I calculated the mean nearest-neighbour distance, effective electron mass and density of 13 crystals of space group Amm2 with SCAN in VASP 6.6.1, and the table below lists the results. I did not calculate the mean atomic mass. It comes from the chemical formula alone.

```
crystal	mean nearest-neighbour distance (Å)	electron mass (mₑ)	density (g/cm³)	mean atomic mass (u)
Ag2PtI3Br	2.6753	0.36	6.8	124.5
Ba3SnO4	2.4258	1.24	6.1	74.3
KLaHf2O6	2.1786	0.62	7.7	63.1
MgCd3O4	2.0709	0.17	5.6	53.2
BaSrZr2O6	2.2371	0.52	5.8	50.3
MgZnCd2O4	2.0133	0.19	5.4	47.3
BaTiO3	2.0749	0.75	5.9	46.6
KLaZr2O6	2.1878	0.72	5.4	45.6
BaCaZr2O6	2.1593	0.74	5.2	45.6
KLaTi2O6	2.0818	0.70	5.2	37.0
SrTiO3	2.0711	0.62	5.1	36.7
MgZn3O4	1.9389	0.25	4.8	35.6
CaTiO3	1.9948	0.71	3.9	27.2
```

On the whole, the mean atomic mass is higher where the density is higher. Compare BaTiO3 with MgCd3O4: the first has the higher density (5.9 g/cm³ against 5.6 g/cm³) and still the lower mean atomic mass (46.6 u against 53.2 u). MgCd3O4 has the heavier atoms of the two and is still less dense than BaTiO3. The reason is that its atoms take up more room: 15.74 Å³ per atom against 13.03 Å³. In this set the density is lowest for CaTiO3 (3.9 g/cm³) and highest for KLaHf2O6 (7.7 g/cm³).